# Computed electron affinity, mean nearest-neighbour distance and minimum direct gap for a set of films that contain tellurium

The table lists the electron affinity, mean nearest-neighbour distance and minimum direct gap of 14 films that contain tellurium. All values were calculated with PBE in GPAW.

| crystal | crystal structure | film | electron affinity (eV) | mean nearest-neighbour distance (Å) | minimum direct gap (eV) |
|---|---|---|---|---|---|
| BeTe(11-20) | wurtzite | 14.0 Å | 3.15 | 2.416 | 2.3 |
| MgZnTe2(100) | Pmn2_1 | 6.7 Å | 3.25 | 2.661 | 2.4 |
| NaBiTe2(11-20) | R-3m | 4.5 Å | 3.28 | 2.939 | 1.7 |
| NaScTeS(11-20) | R3m | 6.0 Å | 3.66 | 2.643 | 1.0 |
| InCuTe2(010) | C2/m | 4.1 Å | 3.73 | 2.517 | 1.7 |
| LiGaTe2(110) | I-42d | 9.1 Å | 3.78 | 2.633 | 1.9 |
| ZnCd4Te5(100) | Imm2 | 6.9 Å | 3.79 | 2.744 | 1.5 |
| NaBiTeSe(11-20) | R3m | 6.5 Å | 3.98 | 2.871 | 0.7 |
| ZnCd2TeSe2(11-20) | P3m1 | 6.6 Å | 4.03 | 2.565 | 1.5 |
| Na2Bi2TeS3(010) | Cm | 6.3 Å | 4.09 | 2.666 | 0.5 |
| GeTe(11-20) | R3m | 16.9 Å | 4.10 | 2.802 | 0.7 |
| Cd7Te2S5(110) | – | 15 Å, Te at the surface | 4.31 | 2.562 | 0.7 |
| CdSn2Te2Se(010) | P2_1/m | 6.6 Å | 4.35 | 2.769 | 0.5 |
| HgTe(110) | zinc blende | 11.7 Å | 4.53 | 2.829 | 0.4 |

MgZnTe2(100) shows the largest minimum direct gap in the table, with 2.4 eV. HgTe(110) lies at the other end, with 0.4 eV. Crystals with a larger electron affinity tend to have a smaller minimum direct gap. The trend does not hold for LiGaTe2(110) relative to NaScTeS(11-20). The electron affinity is larger for LiGaTe2(110) (3.78 eV) than for NaScTeS(11-20) (3.66 eV). The minimum direct gap of LiGaTe2(110) (1.9 eV) is nonetheless larger than that of NaScTeS(11-20) (1.0 eV). The mean minimum direct gap is 1.8 eV over the 3 crystals that contain zinc. Over all other crystals it is 1.1 eV.